**Table of formation energy, elastic constant C12 and elastic constant C13 for crystals that contain zinc**

Each row is one of 10 crystals that contain zinc. The columns hold the formation energy, elastic constant C12 and elastic constant C13. We calculated them in MACE with MACE-MPA-0.

```
crystal      structure  formation energy (eV/atom)  C12 (GPa)  C13 (GPa)
Na4ZnAsP           R3m                      -0.404      18.27      13.52
ZrZn4Bi2As2     P4/mmm                      -0.052      41.67      39.20
ScZn5           P6/mmm                      -0.211      41.78      48.10
ZnCuTe2         P4/mmm                      -0.077      48.29      33.10
MgZn2CdO4          R3m                      -1.724      76.16      71.46
Mg4ZnO5           I4/m                      -2.560      87.31     102.17
Mg3Zn2CdO6        P3m1                      -2.065      88.90      81.17
Zn2CdCu2O5         R3m                      -1.013      92.44      82.16
Zn2Fe6BN        P4/mmm                      -0.065     118.65     129.48
ZrZn2SiO6           R3                      -2.418     162.39     121.02
```

Compare the elastic constant C13 with the elastic constant C12. On the whole, a higher elastic constant C13 comes with a higher elastic constant C12. Compare ZrZn4Bi2As2 with ZnCuTe2. The elastic constant C13 is 39.20 GPa for ZrZn4Bi2As2 and 33.10 GPa for ZnCuTe2. By the tendency, you would expect the opposite of what we find: the elastic constant C12 of ZrZn4Bi2As2 is lower, 41.67 GPa against 48.29 GPa. Among the crystals that contain oxygen, 5 in all, the mean elastic constant C12 is 101.44 GPa. Among the others it is 53.73 GPa.